# Worked example: formation energy, density and mean nearest-neighbour distance of crystals of space group P-3m1

Consider the 12 crystals of space group P-3m1 in the table below, whose formation energy, density and mean nearest-neighbour distance have been obtained from r2SCAN calculations run in VASP 6.6.1.

```
crystal,formation energy (eV/atom),density (g/cm³),mean nearest-neighbour distance (Å)
Cd3SeS2,-0.68,6.3,2.757
Sc9In2SnB3,-0.57,4.3,2.529
Mg2AlGaAu4,-0.50,10.8,2.698
TaNbC,-0.68,11.3,2.194
Sr3SeO2,-2.65,4.9,2.719
Ba3NbSn2O9,-2.68,6.7,2.220
HfCu2P2,-0.71,8.1,2.369
La3ZnAg2,-0.29,7.0,3.245
SrMg2Bi2,-0.76,5.7,3.047
Hf2VN3,-1.68,11.7,2.175
Na2PdC2,-0.09,3.3,1.946
YAl5N6,-1.41,4.6,2.077
```

The mean nearest-neighbour distance ranges from 1.946 Å for Na2PdC2 up to 3.245 Å for La3ZnAg2. Sorting the crystals by formation energy leaves the mean nearest-neighbour distance scattered, so within this table the two are not clearly related.

It should be kept in mind that such calculations cannot tell us whether every one of these crystals can be made. Some are known only on paper.